### Crystals of space group R3m that contain phosphorus, calculated lattice parameter a and formation energy

For 9 crystals of space group R3m that contain phosphorus, the table lists lattice parameter a and formation energy as calculated at the r2SCAN+rVV10 level in the unnamed plane-wave code. The mean atomic mass column comes from the formula alone, not from the calculations.

| crystal | mean atomic mass (u) | a (Å) | formation energy (eV/atom) |
|---|---|---|---|
| Al3GaInP5 | 42.04 | 3.9177 | −0.590 |
| Al5As3P2 | 42.16 | 3.9496 | −0.651 |
| Al4SbAsP2 | 45.82 | 4.0169 | −0.518 |
| Ga5As3P2 | 63.53 | 3.9322 | −0.461 |
| SiPbP2 | 74.31 | 3.7420 | 0.012 |
| Ga2In3As3P2 | 77.06 | 4.1177 | −0.354 |
| Ga5Sb3P2 | 77.58 | 4.1329 | −0.244 |
| In5As3P2 | 86.08 | 4.2444 | −0.351 |
| In5Sb3P2 | 100.13 | 4.4301 | −0.203 |

Where the mean atomic mass is higher, the lattice parameter a tends to be larger too. The tendency does not hold for SiPbP2 and Al5As3P2. Although SiPbP2 has the higher mean atomic mass, 74.31 u compared with 42.16 u, its lattice parameter a of 3.7420 Å is smaller than the 3.9496 Å of Al5As3P2. Down the group, the lattice parameter a shows no steady trend: Al5As3P2 3.9496 Å, Ga5As3P2 3.9322 Å, In5As3P2 4.2444 Å. Among the 4 entries that contain indium, the lattice parameter a averages 4.1775 Å. The remaining crystals average 3.9547 Å.